### Table of entropy at 298 K and volume per atom, crystals of space group Pm-3m

This table holds calculated entropy at 298 K and volume per atom for 15 crystals of space group Pm-3m. The method was PBEsol, and the program was Quantum ESPRESSO.

| crystal | entropy at 298 K (J/(K·mol of atoms)) | volume per atom (Å³) |
|---|---|---|
| Zr4CN3 | 18 | 12.0 |
| Sc3AlO | 24 | 16.3 |
| Pb4SeS3 | 47 | 26.4 |
| ZrNb3C4 | 17 | 11.4 |
| NaAg3Cl4 | 44 | 20.5 |
| Ca3SbN | 30 | 22.2 |
| Ba3SrS4 | 39 | 30.7 |
| Sr3CaTe4 | 45 | 34.9 |
| Sc3GaO | 26 | 15.9 |
| Sc3InO | 27 | 16.9 |
| La4As3P | 37 | 28.1 |
| Li3AgBr4 | 42 | 21.2 |
| Zr3HfN4 | 20 | 11.7 |
| Ba4SeS3 | 41 | 32.8 |
| Sn3PbSe4 | 49 | 26.7 |

- A larger volume per atom usually goes with a higher entropy at 298 K in this table.
- The trend fails for La4As3P against NaAg3Cl4. Volume per atom: 28.1 Å³ and 20.5 Å³. Entropy at 298 K: 37 J/(K·mol of atoms) and 44 J/(K·mol of atoms). The entropy at 298 K of La4As3P is lower despite the larger volume per atom.
- Likewise, Ba4SeS3 does not follow the tendency when set against Pb4SeS3. Its volume per atom is 32.8 Å³, while Pb4SeS3 has 26.4 Å³. So Ba4SeS3 has the larger volume per atom. Its entropy at 298 K of 41 J/(K·mol of atoms) is still lower than the 47 J/(K·mol of atoms) of Pb4SeS3.